Calculated distance to the site's neighbours and density of states near the Fermi level of bismuth-doped crystals

We calculated the distance to the site's neighbours and density of states near the Fermi level of 12 bismuth-doped crystals with r2SCAN, using the unnamed plane-wave code, and the results are given below.

| crystal | crystal structure | defect | mean distance to neighbours (Å) | DOS within 0.4 eV of the Fermi level (states/eV per atom) |
|---|---|---|---|---|
| In | I4/mmm | Bi-doped, cell of 32 atoms | 3.40 | 0.395 |
| Au5Sn | R32 | Bi-doped, cell of 24 atoms | 3.04 | 0.283 |
| Si5Ge6Pb | P3m1 | Bi-doped, cell of 36 atoms | 2.84 | 0.243 |
| W | bcc | Bi-doped, cell of 32 atoms | 2.84 | 0.446 |
| WSi2 | I4/mmm | Bi-doped, cell of 48 atoms | 2.74 | 0.116 |
| UOs2Si2 | I4/mmm | Bi-doped, cell of 40 atoms | 2.63 | 0.580 |
| FeCo | CsCl type | Bi-doped, cell of 32 atoms | 2.59 | 0.448 |
| Ni3Si | Cu3Au type | Bi-doped, cell of 32 atoms | 2.59 | 0.579 |
| Nb2C | CdI2 type | Bi-doped, cell of 27 atoms | 2.58 | 0.368 |
| Zr4HfN4 | I4/m | Bi-doped, cell of 36 atoms | 2.48 | 0.360 |
| TaSi4C5 | P3m1 | Bi-doped, cell of 40 atoms | 2.40 | 0.164 |
| VSiC2 | P3m1 | Bi-doped, cell of 48 atoms | 2.31 | 0.359 |

The smallest distance to the site's neighbours in the table belonged to Bi-doped VSiC2 (2.31 Å), the largest to Bi-doped In (3.40 Å). The values showed no evident connection between density of states near the Fermi level and distance to the site's neighbours. Across the table, the 3 crystals that contain carbon had a mean distance to the site's neighbours of 2.43 Å, and the others one of 2.79 Å.